Here are 12 crystals that contain oxygen with their Fermi velocity and mean nearest-neighbour distance, calculated with r2SCAN using GPAW.

\begin{tabular}{lrr}
\hline
crystal & mean Fermi velocity (×10⁵ m/s) & mean nearest-neighbour distance (Å) \\
\hline
AlCuO2 (P3m1) & 1.138 & 1.823 \\
RbO (rock salt) & 1.251 & 2.837 \\
AlAuO2 (P3m1) & 1.392 & 1.892 \\
CdO (CsCl type) & 1.522 & 2.501 \\
HgO (CsCl type) & 1.799 & 2.588 \\
MgCuO2 (R3m) & 1.985 & 1.941 \\
CaCrO2 (P4/mmm) & 2.762 & 2.095 \\
HgO (rock salt) & 3.000 & 2.437 \\
CuAuO2 (R-3m) & 3.395 & 1.903 \\
IrO2 (fluorite) & 4.690 & 2.126 \\
PtO2 (fluorite) & 5.034 & 2.168 \\
PdO (rock salt) & 6.571 & 2.254 \\
\hline
\end{tabular}

In terms of Fermi velocity, the range runs from 1.138 ×10⁵ m/s for AlCuO2 up to 6.571 ×10⁵ m/s for PdO. The Fermi velocity and the mean nearest-neighbour distance don't seem to be related in any clear way here.